Data on crystals of two elements: band gap, elastic constant C44 and mean nearest-neighbour distance

Calculated with SCAN in GPAW 26.7.0, the band gap, elastic constant C44 and mean nearest-neighbour distance of 6 crystals of two elements are set out below.

| crystal | band gap (eV) | C44 (GPa) | mean nearest-neighbour distance (Å) |
|---|---|---|---|
| PbS (rock salt) | 0.59 | 20.8 | 2.98 |
| InP (wurtzite) | 1.04 | 29.1 | 2.55 |
| ZnSe (zinc blende) | 1.83 | 42.7 | 2.44 |
| AlP (wurtzite) | 2.30 | 41.0 | 2.37 |
| ZnTe (zinc blende) | 1.65 | 35.0 | 2.63 |
| GaP (wurtzite) | 1.70 | 45.4 | 2.37 |

There is a general tendency for a larger mean nearest-neighbour distance to be accompanied by a lower elastic constant C44. One departure from the tendency involves ZnSe and AlP. Although ZnSe has the larger mean nearest-neighbour distance of the two, at 2.44 Å against 2.37 Å, its elastic constant C44 of 42.7 GPa is higher than the 41.0 GPa of AlP.